This table covers 17 point defects in crystals that contain nickel. Their distance to the site's neighbours and change in volume per atom were calculated in UPET at the PET-OMat-S level.

| crystal | crystal structure | defect | mean distance to neighbours (Å) | change in volume (%) |
|---|---|---|---|---|
| CoNi3Si8 | Pm-3m | Al-doped, cell of 24 atoms | 2.5188 | 4.3 |
| In2Ni6BiSb | Pmm2 | 16.7% Mn | 2.6610 | 2.9 |
| Fe2CoNi2 | I4/mmm | Ag-doped, cell of 25 atoms | 2.6023 | 2.7 |
| FeNi | P4/mmm | 12.5% Pt, +0.75% biaxial strain in the (001) plane | 2.5694 | 2.2 |
| Ni3Pt4 | Cm | 8.33% Ag | 2.7386 | 1.7 |
| NiF2 | rutile | Fe-doped, cell of 24 atoms | 2.0838 | 1.4 |
| Ni2Cu2N | P4/mmm | 25% Al | 1.9395 | 1.2 |
| LaNi5 | P6/mmm | Pt-doped, cell of 36 atoms | 2.5553 | 1.2 |
| BaNiO2 | Cmcm | Fe-doped, cell of 32 atoms | 1.8971 | 0.5 |
| MgNi3C | Pm-3m | N-doped, cell of 35 atoms | 1.9011 | 0.0 |
| Ni3Pt | Cu3Au type | Pd-doped, cell of 32 atoms | 2.5798 | -0.1 |
| NiS | NiAs type | 8.33% P, −1.5% biaxial strain in the (0001) plane | 2.2542 | -0.2 |
| Ti6Ni16Ge7 | Fm-3m | Mn-doped, cell of 29 atoms | 2.9442 | -0.3 |
| LaMgNi4 | F-43m | Zn-doped, cell of 24 atoms | 2.9662 | -0.7 |
| InNi | CsCl type | Al-doped, cell of 32 atoms | 2.5585 | -1.2 |
| ScNiSb | half-Heusler | Ge-doped, cell of 24 atoms | 2.5988 | -1.2 |
| Ni7Au | Fm-3m | Zn-doped, cell of 32 atoms | 2.4936 | -1.5 |

In this set, the distance to the site's neighbours is largest for Zn-doped LaMgNi4 (2.9662 Å) and smallest for Fe-doped BaNiO2 (1.8971 Å). Comparing change in volume per atom with distance to the site's neighbours across the table reveals no clear pattern.